Listed below are the elastic constant C44 and transverse speed of sound of 12 crystals of space group R3m, as calculated in SevenNet 0.13.0 with SevenNet-l3i5.

```
crystal      C44 (GPa)  transverse speed of sound (km/s)
Y2Sc2AlN5          107                             4.422
ScZnAlO4            64                             3.982
Zr5AlSiC3           91                             3.826
Zr2Hf3B4N          139                             3.160
Ga5AsP4             32                             2.945
SrTiO3              25                             2.900
GaInP2              32                             2.846
ZrNb2Co7Mo3         57                             2.680
AlCoAg              40                             2.328
In4AsP2N            25                             2.295
TiBiO3              42                             2.246
ZnHgTeSe            13                             1.522
```

A tendency can be observed for the transverse speed of sound to be higher in crystals whose elastic constant C44 is higher, though not without exceptions. Compared with SrTiO3, TiBiO3 has the higher elastic constant C44 (42 GPa against 25 GPa) and nevertheless the lower transverse speed of sound (2.246 km/s against 2.900 km/s), contrary to the tendency. The 4 crystals that contain aluminium have a mean transverse speed of sound of 3.639 km/s, against 2.574 km/s for the remaining crystals. The highest transverse speed of sound in the table belongs to Y2Sc2AlN5, at 4.422 km/s, while the lowest is that of ZnHgTeSe, at 1.522 km/s.